Calculated lattice parameter a and shear modulus are given for 12 crystals with the rock-salt structure. The calculations were done with AM05 in SIESTA.

| crystal | a (Å) | shear modulus (GPa) |
|---|---|---|
| YBi | 6.247 | 34 |
| YSb | 6.124 | 39 |
| SnSb | 6.119 | 30 |
| PbS | 5.955 | 32 |
| YAs | 5.761 | 56 |
| PbO | 5.223 | 40 |
| CaO | 4.789 | 81 |
| ZrN | 4.559 | 163 |
| NbN | 4.385 | 138 |
| MgO | 4.248 | 124 |
| VN | 4.083 | 172 |
| LiH | 4.022 | 46 |

Of all entries, the shear modulus of VN is highest (172 GPa). That of SnSb is lowest (30 GPa). The lattice parameter a and the shear modulus tend to move in opposite directions. A larger lattice parameter a is mostly found with a lower shear modulus. ZrN is an exception. Its lattice parameter a is larger than that of LiH (4.559 Å against 4.022 Å). Yet its shear modulus, 163 GPa, is higher than that of LiH, 46 GPa. A steady fall in shear modulus is seen down the group: YAs 56 GPa, YSb 39 GPa, YBi 34 GPa. Only one element is changed.